I calculated the mean nearest-neighbour distance, density and formation energy of 8 crystals that contain tin with r2SCAN+rVV10. The program used was VASP. The results are collected in the table. The mean atomic mass follows from the formula alone. No calculation was needed for it. Not every crystal here has been made. Some exist only on paper. The calculations do not tell us which ones can be made.

| crystal | mean nearest-neighbour distance (Å) | density (g/cm³) | formation energy (eV/atom) | mean atomic mass (u) |
|---|---|---|---|---|
| SnPb3O6 (R3) | 2.13 | 8.369 | -1.4167 | 83.63 |
| HfPt2SnTe8 (P2/m) | 2.75 | 8.143 | -0.4339 | 142.35 |
| ReSnTe4 (P3m1) | 2.82 | 7.870 | 0.1287 | 135.89 |
| WSn3Te7S (Pm) | 2.78 | 6.661 | -0.1243 | 122.10 |
| PtSn4Se10 (P-3m1) | 2.68 | 6.380 | -0.4368 | 97.31 |
| SnSe2 (P6_3/mmc) | 2.79 | 6.137 | -0.1731 | 92.22 |
| Sn4TeSe3S4 (Pm) | 2.64 | 5.223 | -0.4513 | 80.63 |
| MgSnSe2 (P-6m2) | 2.61 | 3.822 | -0.6932 | 75.24 |

When the mean nearest-neighbour distance is larger, the formation energy is usually higher too. One exception can be seen when SnSe2 is compared with WSn3Te7S. SnSe2 has the larger mean nearest-neighbour distance, 2.79 Å against 2.78 Å. But its formation energy is lower, -0.1731 eV/atom against -0.1243 eV/atom. The largest mean nearest-neighbour distance in the table belongs to ReSnTe4 (2.82 Å). The smallest mean nearest-neighbour distance belongs to SnPb3O6 (2.13 Å).